Here 14 films with (100) faces that contain selenium are set side by side by their mean nearest-neighbour distance and surface energy. Every value was computed with PET-OMat-S using UPET 0.3.1.

```
crystal          crystal structure    film  mean nearest-neighbour distance (Å)  surface energy (J/m²)
SrAlGaSe4(100)              P4/nbm   3.8 Å                               2.5424                  0.198
LiGaSeS(100)                Pmn2_1   9.7 Å                               2.3447                  0.219
Zn5TeSe2S2(100)              I-4m2   4.0 Å                               2.3586                  0.230
In2SeS2(100)                    C2   4.9 Å                               2.6088                  0.244
Zn4BeSe5(100)                I-4m2   4.0 Å                               2.3305                  0.244
GaPSe4(100)                    I-4   9.0 Å                               2.2609                  0.247
LiAgSe(100)                   P2_1   8.2 Å                               2.5269                  0.252
MgZn4Te4Se(100)               Imm2   6.5 Å                               2.6012                  0.268
Cd5Se4S(100)                  Imm2   8.7 Å                               2.5913                  0.270
Zn6TeSe3S2(100)                 C2  11.9 Å                               2.3902                  0.352
Cd2TeSe(100)                P4/nmm   6.2 Å                               2.7675                  0.385
SnPb4Se5(100)               I4/mmm   6.4 Å                               2.8766                  0.462
SrCo2SeC(100)                 I4mm   5.4 Å                               2.1505                  0.897
Cu3Se2(100)                P-42_1m  12.5 Å                               2.3783                  1.000
```

The surface energy and the mean nearest-neighbour distance show no clear connection in this table.